For 10 crystals that contain lithium, the transverse speed of sound, band gap and Poisson's ratio were calculated with PBE in GPAW and are given in the table.

```
crystal      structure  transverse speed of sound (km/s)  band gap (eV)  Poisson's ratio
LiAlS2           I-42d                               3.3            3.6             0.29
Li4SeS            R-3m                               3.6            3.0             0.20
LiGaS2           I-42d                               2.8            2.8             0.29
CsLi3S2          P-3m1                               1.3            2.7             0.31
LiZnP     half-Heusler                               3.8            1.3             0.19
Li3Sb         P6_3/mmc                               2.8            0.5             0.18
LiScCoH5        P4/nmm                               3.6            0.2             0.20
LiMg2Ag        Heusler                               2.7            0.0             0.26
LiMg2Hg        Heusler                               2.2            0.0             0.24
LiMgBi    half-Heusler                               1.6            0.0             0.31
```

On the whole, as transverse speed of sound rises, Poisson's ratio falls, with some departures. The tendency fails for LiAlS2 and LiMg2Hg. Although LiAlS2 has the higher transverse speed of sound (3.3 km/s against 2.2 km/s), its Poisson's ratio is higher (0.29 against 0.24).